Calculated Fermi velocity and density of states near the Fermi level of crystals of space group P4/mmm

Listed are 11 crystals of space group P4/mmm with their Fermi velocity and density of states near the Fermi level, as calculated with RPBE in SIESTA 5.4.2. The calculations use structures relaxed earlier with PBE.

<table>
<tr><th>crystal</th><th>mean Fermi velocity (×10⁵ m/s)</th><th>DOS within 0.2 eV of the Fermi level (states/eV per atom)</th></tr>
<tr><td>VMoN2</td><td>3.6</td><td>0.82</td></tr>
<tr><td>V2CN</td><td>4.5</td><td>0.67</td></tr>
<tr><td>ZrMoN2</td><td>4.8</td><td>0.67</td></tr>
<tr><td>HfMoN2</td><td>4.8</td><td>0.65</td></tr>
<tr><td>Fe2CoPd</td><td>3.7</td><td>0.62</td></tr>
<tr><td>TiMoN2</td><td>5.2</td><td>0.60</td></tr>
<tr><td>Al2CoCu</td><td>6.0</td><td>0.34</td></tr>
<tr><td>Al2CoPt</td><td>6.9</td><td>0.32</td></tr>
<tr><td>Al2CuRh</td><td>7.0</td><td>0.31</td></tr>
<tr><td>Al2CuPt</td><td>7.9</td><td>0.29</td></tr>
<tr><td>Al2NiCu</td><td>8.9</td><td>0.24</td></tr>
</table>

Al2NiCu has the lowest density of states near the Fermi level (0.24 states/eV per atom), and VMoN2 the highest (0.82 states/eV per atom). Fermi velocity and density of states near the Fermi level tend to move in opposite directions, a higher Fermi velocity mostly going with a lower density of states near the Fermi level.

The tendency does not hold for ZrMoN2 and Fe2CoPd: the Fermi velocity of ZrMoN2 is higher (4.8 ×10⁵ m/s against 3.7 ×10⁵ m/s), while its density of states near the Fermi level is higher (0.67 states/eV per atom against 0.62 states/eV per atom). In the series TiMoN2 0.60 states/eV per atom, ZrMoN2 0.67 states/eV per atom, HfMoN2 0.65 states/eV per atom, where one element moves down a group of the periodic table, the density of states near the Fermi level does not change in one direction throughout. For the 5 crystals that contain aluminium, the mean density of states near the Fermi level is 0.30 states/eV per atom, against 0.67 states/eV per atom for the others.